My calculations with rVV10 in VASP gave the lattice parameter a, band gap and lattice parameter b of the 6 crystals of space group Pmc2_1 that contain sulfur shown in the table. The mean atomic mass in the table is not a result of my calculations. It follows directly from the formula of each crystal.

| crystal | a (Å) | band gap (eV) | b (Å) | mean atomic mass (u) |
|---|---|---|---|---|
| SnPbSeS | 4.28 | 0.557 | 4.40 | 109.24 |
| Sn2SeS | 4.16 | 0.686 | 4.52 | 87.11 |
| GeSnSeS | 3.97 | 0.535 | 4.62 | 75.59 |
| ZnSnSeS | 4.02 | 0.000 | 4.60 | 73.78 |
| Ge2SeS | 3.84 | 1.108 | 4.48 | 64.07 |
| GeSnS2 | 3.89 | 1.018 | 4.44 | 63.86 |

In general I found that a higher mean atomic mass goes together with a larger lattice parameter a, but not in every case. An example that breaks the pattern is GeSnSeS compared with ZnSnSeS. Its mean atomic mass (75.59 u) is higher than that of ZnSnSeS (73.78 u), and still its lattice parameter a (3.97 Å) is smaller than the 4.02 Å of ZnSnSeS. Whether all of these crystals can be made is not something calculations of this kind can show, and some are known only on paper.